The table lists the electron affinity and ionisation energy of 6 films that contain cobalt, all calculated with r2SCAN in VASP. All crystals entered the calculations in structures previously relaxed with PBEsol.

\begin{tabular}{lrrrr}
\hline
crystal & crystal structure & film & electron affinity (eV) & ionisation energy (eV) \\
\hline
NaCoO2(11-20) & R-3m & 8.7 Å & 3.134 & 3.59 \\
NaCo2AgO4(010) & C2/m & 7.2 Å & 3.613 & 3.88 \\
CoSbS(100) & Pmn2\_1 & 3.6 Å & 4.622 & 4.94 \\
CoNiCuRu(100) & I-4m2 & 3.6 Å & 4.734 & 4.75 \\
CoAgO2(11-20) & R-3m & 4.3 Å & 4.740 & 4.84 \\
Co2AsI(11-20) & P-6m2 & 5.4 Å & 4.908 & 4.95 \\
\hline
\end{tabular}

Of all entries, Co2AsI(11-20) has the largest electron affinity, 4.908 eV, and NaCoO2(11-20) the smallest, 3.134 eV. The table shows a tendency for the electron affinity to rise along with the ionisation energy. Compare CoSbS(100) and CoNiCuRu(100): the ionisation energy is 4.94 eV for CoSbS(100) and 4.75 eV for CoNiCuRu(100), while the electron affinity is 4.622 eV and 4.734 eV. Against the tendency, the electron affinity of CoSbS(100) is smaller. The 3 crystals that contain oxygen have a mean electron affinity of 3.829 eV, the others one of 4.755 eV.